Results for crystals of space group R3 that contain oxygen: band gap, effective electron mass and lattice parameter c

Calculated values of band gap, effective electron mass and lattice parameter c are given for 18 crystals of space group R3 that contain oxygen. All calculations were carried out in SIESTA at the AM05 level.

| crystal | band gap (eV) | electron mass (mₑ) | c (Å) |
|---|---|---|---|
| Li2ZrMoO6 | 3.081 | 2.7 | 14.207 |
| La2YScO6 | 4.404 | 1.4 | 14.482 |
| Li2TaNbO6 | 3.380 | 1.2 | 13.792 |
| NaLiTaNbO6 | 3.075 | 1.1 | 13.777 |
| Li2MoSnO6 | 2.091 | 0.9 | 14.278 |
| MgTiBi2O6 | 2.557 | 0.8 | 13.899 |
| Mg2ZrGeO6 | 3.977 | 0.7 | 13.753 |
| MgHfBi2O6 | 2.895 | 0.7 | 14.324 |
| Li2NbBiO6 | 1.209 | 0.6 | 14.439 |
| Li2BiPO6 | 1.084 | 0.5 | 13.872 |
| Mg2HfGeO6 | 3.912 | 0.5 | 13.760 |
| Li2BiAsO6 | 1.326 | 0.5 | 14.253 |
| Li2BiSbO6 | 1.336 | 0.4 | 14.509 |
| LuAl2InO6 | 2.680 | 0.4 | 13.009 |
| AlGa2InO6 | 2.418 | 0.2 | 13.654 |
| AlGaIn2O6 | 1.937 | 0.2 | 14.088 |
| Cd2SiSnO6 | 0.719 | 0.2 | 13.506 |
| ZnCdSn2O6 | 1.083 | 0.2 | 14.409 |

The band gap of Li2ZrMoO6 is 3.081 eV and that of NaLiTaNbO6 is 3.075 eV, so the two are close in this respect. Their effective electron mass, however, is 2.7 mₑ and 1.1 mₑ respectively. For most crystals in the table, a larger band gap is accompanied by a larger effective electron mass. An exception to this tendency is Mg2HfGeO6: its band gap is larger than that of Li2MoSnO6 (3.912 eV against 2.091 eV), yet its effective electron mass is smaller (0.5 mₑ against 0.9 mₑ). Of the crystals listed, 3 contain indium. Their mean effective electron mass is 0.3 mₑ, against 0.8 mₑ for the remaining entries. With AM05, the calculated band gaps are usually smaller than the measured values.